Effective electron mass, volume per atom and effective hole mass of crystals of space group P1

Effective electron mass, volume per atom and effective hole mass were calculated for 14 crystals of space group P1 with PBE in VASP 6.6.1 and are collected below. Mean atomic mass is not a calculated result. It follows from the formula.

```
crystal,electron mass (mₑ),volume per atom (Å³),mean atomic mass (u),hole mass (mₑ)
Zn4SiGe2SnN8,0.179,11.947,41.60,0.51
Al3GaIn2N6,0.209,12.375,38.70,0.52
MgZn3Ge2Sn2N8,0.121,12.918,44.70,0.40
MgZn2CdO4,0.175,13.383,41.43,0.65
Sc5Ga2InN8,0.299,13.503,36.94,0.53
AlGa2In3N6,0.099,13.528,49.58,0.29
ZrTiSi2N4O2,2.681,14.726,28.33,2.01
Al4B2P5N,0.471,15.636,24.87,0.44
Al5GaIn6As2P10,0.109,23.884,56.38,0.22
AlGa2In3AsP5,0.075,23.938,61.72,0.16
Al5In3As4P4,0.115,24.123,56.43,0.22
LiCuAgTeS3I,0.390,24.751,66.13,0.67
Cs4GaB3Se12,1.101,32.241,79.07,1.62
Hf2Sn2Te3Se4S,0.697,37.165,110.43,0.85
```

Where the mean atomic mass is higher, the volume per atom is mostly larger too. Zn4SiGe2SnN8 and Al4B2P5N go against the trend. Mean atomic mass: 41.60 u and 24.87 u. Volume per atom: 11.947 Å³ and 15.636 Å³, so the volume per atom of Zn4SiGe2SnN8 is smaller. Averaged over the 7 crystals that contain nitrogen, the volume per atom is 13.519 Å³. Over the rest it is 25.641 Å³. Of all entries, Hf2Sn2Te3Se4S has the largest volume per atom and Zn4SiGe2SnN8 the smallest (37.165 Å³ and 11.947 Å³).